Results for crystals of space group Pnc2: lattice parameter a and band gap

The lattice parameter a and band gap of 7 crystals of space group Pnc2 were computed at the r2SCAN level with the unnamed code. The table below gives the results. The mean atomic mass column followed directly from each formula and was not calculated.

| crystal | mean atomic mass (u) | a (Å) | band gap (eV) |
|---|---|---|---|
| SnSiO4 | 35.1 | 4.81 | 3.35 |
| NbAlO4 | 30.6 | 4.82 | 3.55 |
| TaAlO4 | 45.3 | 4.84 | 4.15 |
| ScTaO4 | 48.3 | 5.14 | 4.15 |
| HfSnO4 | 60.2 | 5.22 | 3.74 |
| ZrHfO4 | 55.6 | 5.23 | 5.01 |
| Y4S3O3 | 50.0 | 7.21 | 3.08 |

Of all entries, Y4S3O3 gave the largest lattice parameter a (7.21 Å) and SnSiO4 the smallest (4.81 Å). Where the lattice parameter a was larger, the mean atomic mass was usually higher too. Against this, Y4S3O3 had a larger lattice parameter a than HfSnO4 (7.21 Å and 5.22 Å), while its mean atomic mass was lower (50.0 u and 60.2 u). For ScTaO4 the lattice parameter a was 5.14 Å and the mean atomic mass 48.3 u. For HfSnO4 the lattice parameter a was close, at 5.22 Å, but the mean atomic mass was 60.2 u.